For 6 crystals of three elements I calculated the effective electron mass and band gap with rSCAN, using Quantum ESPRESSO, and collected the results below. These runs start from structures that r2SCAN had already relaxed.

| crystal | structure | electron mass (mₑ) | band gap (eV) |
|---|---|---|---|
| LaScO3 | P3m1 | 0.99 | 4.0 |
| NaNbO3 | R3m | 0.77 | 2.8 |
| KTaO3 | cubic perovskite | 0.40 | 2.3 |
| BaAu2O4 | I4_1/a | 1.91 | 1.8 |
| Rb2PtI6 | Fm-3m | 0.38 | 0.7 |
| Na2PtI6 | Fm-3m | 0.32 | 0.5 |

Crystals with a larger band gap mostly have a larger effective electron mass as well, though not in every case. NaNbO3 and BaAu2O4 go against this. NaNbO3 has the larger band gap of the two (2.8 eV against 1.8 eV), yet its effective electron mass is smaller: 0.77 mₑ against 1.91 mₑ. The largest band gap belongs to LaScO3 (4.0 eV), the smallest to Na2PtI6 (0.5 eV).